Results for the band gaps of crystals of space group R3m

Using VASP 6.6.1 and PBE0, we determined the band gaps of 15 crystals of space group R3m. The table summarizes these results. All calculations used structures previously relaxed with PBEsol. The column for mean atomic mass followed from the composition alone and did not depend on the calculations.

| crystal | mean atomic mass (u) | band gap (eV) |
|---|---|---|
| NaCSN | 20.27 | 5.646 |
| ZrTiPb2O6 | 64.95 | 4.842 |
| Zn3BeS4 | 41.67 | 4.597 |
| BaTiO3 | 46.64 | 4.536 |
| MgTiO3 | 24.03 | 4.430 |
| Mg3CdSiSnO8 | 32.87 | 4.340 |
| BaSrTi2O6 | 41.67 | 4.275 |
| SrTiO3 | 36.70 | 4.117 |
| PbTiO3 | 60.61 | 4.028 |
| Zn3Cd2Se2S3 | 67.51 | 2.972 |
| Mg2Cd2TeSe3 | 79.74 | 2.485 |
| Mg2Zn2TeSe3 | 67.99 | 2.182 |
| K2Na3CuSb2 | 56.78 | 1.991 |
| Al3GaSb2As2 | 68.00 | 1.202 |
| Ga5SbAs4 | 77.01 | 1.151 |

The band gap ranged from 1.151 eV for Ga5SbAs4 to 5.646 eV for NaCSN. In general, a higher mean atomic mass went together with a smaller band gap, although not in every case. Against this tendency, the mean atomic mass of ZrTiPb2O6 (64.95 u) exceeded that of SrTiO3 (36.70 u), while the band gap of ZrTiPb2O6, at 4.842 eV, was larger than that of SrTiO3, at 4.117 eV. Averaged over the 3 crystals that contain antimony, the band gap was 1.448 eV. The remaining crystals averaged 4.037 eV.